Formation energy and band gap of crystals of space group R3

All values in this table were calculated with r2SCAN, using the unnamed code. It covers the formation energy and band gap of 15 crystals of space group R3.

<table>
<tr><th>crystal</th><th>formation energy (eV/atom)</th><th>band gap (eV)</th></tr>
<tr><td>HfCd2SnO6</td><td>-2.20</td><td>2.6</td></tr>
<tr><td>AlGaIn2Se6</td><td>-0.67</td><td>0.2</td></tr>
<tr><td>AlGaIn2O6</td><td>-2.22</td><td>2.8</td></tr>
<tr><td>Mg2HfGeSe6</td><td>-1.00</td><td>0.2</td></tr>
<tr><td>Sc2AlInO6</td><td>-3.15</td><td>4.5</td></tr>
<tr><td>MgZnW2O6</td><td>-2.00</td><td>0.0</td></tr>
<tr><td>AlGa3O6</td><td>-2.37</td><td>4.2</td></tr>
<tr><td>Y2AlGaO6</td><td>-3.28</td><td>5.7</td></tr>
<tr><td>Pt4BiSb7</td><td>-0.49</td><td>0.0</td></tr>
<tr><td>AlGaIn2S6</td><td>-0.85</td><td>1.5</td></tr>
<tr><td>LuGa3O6</td><td>-2.46</td><td>3.6</td></tr>
<tr><td>KLiNbSbO6</td><td>-2.22</td><td>3.3</td></tr>
<tr><td>Si11C</td><td>0.10</td><td>0.5</td></tr>
<tr><td>LiTa2AgSe6</td><td>-0.71</td><td>0.8</td></tr>
<tr><td>Sr2Al3Ge3PbH3</td><td>-0.36</td><td>0.8</td></tr>
</table>

In the series AlGaIn2O6 2.8 eV, AlGaIn2S6 1.5 eV, AlGaIn2Se6 0.2 eV, where one element moved down a group, the band gap fell at each step. In most cases, the crystals with the larger band gap showed the lower formation energy. Against the tendency, Sr2Al3Ge3PbH3 shows a larger band gap than MgZnW2O6 (0.8 eV vs. 0.0 eV), while its formation energy is higher (-0.36 eV/atom vs. -2.00 eV/atom). A mean band gap of 3.3 eV was found for the 8 crystals that contain oxygen, compared with 0.6 eV for the remainder. Whether each of these crystals could be synthesised was outside what the calculations showed. Some had been proposed only on paper.